## A computational survey of density and volume per atom in crystals of three elements

Using PET-MAD-S 1.6 within UPET, we calculated the density and volume per atom of 13 crystals of three elements. The results are collected in the table. The mean atomic mass requires no calculation and is obtained from the chemical formula.

<table>
<tr><th>crystal</th><th>structure</th><th>density (g/cm³)</th><th>volume per atom (Å³)</th><th>mean atomic mass (u)</th></tr>
<tr><td>AuRuGe2</td><td>Pmn2_1</td><td>11.183</td><td>16.456</td><td>110.8</td></tr>
<tr><td>TiNb2N3</td><td>P-3m1</td><td>7.372</td><td>10.350</td><td>45.9</td></tr>
<tr><td>SrSnO3</td><td>P4/mbm</td><td>6.359</td><td>13.282</td><td>50.9</td></tr>
<tr><td>CsPbF3</td><td>R3c</td><td>5.965</td><td>22.107</td><td>79.4</td></tr>
<tr><td>TiCrC2</td><td>R-3m</td><td>5.622</td><td>9.148</td><td>31.0</td></tr>
<tr><td>NaZnGa8</td><td>C2/m</td><td>5.513</td><td>19.462</td><td>64.6</td></tr>
<tr><td>Al2CuAg</td><td>P-3m1</td><td>5.420</td><td>17.262</td><td>56.3</td></tr>
<tr><td>SiSnC</td><td>Cm</td><td>4.925</td><td>17.847</td><td>52.9</td></tr>
<tr><td>SiGeSn</td><td>C2/m</td><td>4.772</td><td>25.450</td><td>73.1</td></tr>
<tr><td>Ga2AsP</td><td>Pmn2_1</td><td>4.744</td><td>21.470</td><td>61.3</td></tr>
<tr><td>Ga2TeS2</td><td>I4_1md</td><td>4.251</td><td>25.871</td><td>66.2</td></tr>
<tr><td>Rb2PdCl4</td><td>P4/mmm</td><td>3.071</td><td>32.381</td><td>59.9</td></tr>
<tr><td>Mg14AlCd</td><td>P-6m2</td><td>2.275</td><td>21.878</td><td>30.0</td></tr>
</table>

A higher density is, for the most part, accompanied by a smaller volume per atom. This tendency is not without exceptions. Although CsPbF3 has the higher density (5.965 g/cm³ against 4.925 g/cm³ for SiSnC), its volume per atom of 22.107 Å³ is larger than that of SiSnC, 17.847 Å³. That CsPbF3 is denser than SiSnC while having the larger volume per atom is explained entirely by its heavier atoms. The mean atomic mass is 79.4 u for CsPbF3 and 52.9 u for SiSnC. The comparison of TiCrC2 with NaZnGa8 is instructive: the density is practically equal (5.622 g/cm³ versus 5.513 g/cm³), while the volume per atom differs clearly (9.148 Å³ versus 19.462 Å³). Among the crystals considered, Rb2PdCl4 has the largest volume per atom (32.381 Å³), while TiCrC2 has the smallest (9.148 Å³).